This table covers 12 crystals of space group I4/mmm. For each crystal it gives elastic constant C11, mean nearest-neighbour distance and Debye temperature, as calculated with PBEsol in VASP.

| crystal | C11 (GPa) | mean nearest-neighbour distance (Å) | elastic Debye temperature (K) |
|---|---|---|---|
| LuNi2Ge2 | 199 | 2.4640 | 300 |
| CaNi2P2 | 249 | 2.3986 | 541 |
| Hf2TiC3 | 499 | 2.2083 | 610 |
| AgRu3 | 394 | 2.6689 | 453 |
| PtBi2 | 96 | 2.9562 | 132 |
| Zr4TaC5 | 498 | 2.2733 | 684 |
| Cr2Tl | 293 | 2.5359 | 336 |
| ZrTi2CN2 | 483 | 2.1046 | 841 |
| La2ZnO4 | 250 | 2.1336 | 411 |
| Mg3Zn2Se5 | 131 | 2.6739 | 359 |
| Zr3C2N | 481 | 2.3088 | 729 |
| YRu2Ge2 | 222 | 2.5752 | 350 |

Where the mean nearest-neighbour distance is larger, the elastic constant C11 is usually lower. Compare AgRu3 with LuNi2Ge2. The mean nearest-neighbour distance of AgRu3 is larger: 2.6689 Å against 2.4640 Å. The elastic constant C11 of AgRu3 is higher: 394 GPa against 199 GPa. The mean nearest-neighbour distance ranges from 2.1046 Å for ZrTi2CN2 to 2.9562 Å for PtBi2. The mean nearest-neighbour distance hardly separates AgRu3 (2.6689 Å) from Mg3Zn2Se5 (2.6739 Å). The elastic constant C11 does, at 394 GPa against 131 GPa.